The table below lists change in volume per atom and distance to the site's neighbours for 11 point defects in crystals that contain tin. All values were calculated with r2SCAN+D3(BJ)-ATM in the unnamed code.

| crystal | crystal structure | defect | change in volume (%) | mean distance to neighbours (Å) |
|---|---|---|---|---|
| ZnSnP2 | I-42d | 10% Te | 2.60 | 2.8026 |
| CdAg2SnSeS3 | Cm | Hg-doped, cell of 32 atoms | 1.42 | 2.6027 |
| CdCu2SnSe4 | I-42m | Bi-doped, cell of 32 atoms | 1.29 | 2.7544 |
| Si2GeSnC2 | Imm2 | Ga-doped, cell of 30 atoms | 0.80 | 2.0098 |
| SnSeS | P-3m1 | Cl-doped, −0.8% biaxial strain in the (0001) plane, cell of 24 atoms | 0.28 | 2.7565 |
| SnS2 | CdI2 type | Hf-doped, cell of 27 atoms | 0.21 | 2.5668 |
| Ca3SnO | Pm-3m | 12.5% Bi | 0.07 | 3.4341 |
| Ba2ZrSnO6 | Fm-3m | Nb-doped, cell of 40 atoms | −0.10 | 2.0469 |
| CdAg2SnSe2S2 | Fmm2 | 25% Zn | −0.63 | 2.4168 |
| AuSn | NiAs type | Pd-doped, cell of 32 atoms | −0.80 | 2.7824 |
| HfSnS4 | P-3m1 | 25% Al | −3.16 | 2.4527 |

Knowing the change in volume per atom of a crystal here tells you little about its distance to the site's neighbours. The largest change in volume per atom belongs to ZnSnP2 with 10% Te, with 2.60 %. The smallest belongs to HfSnS4 with 25% Al, with −3.16 %.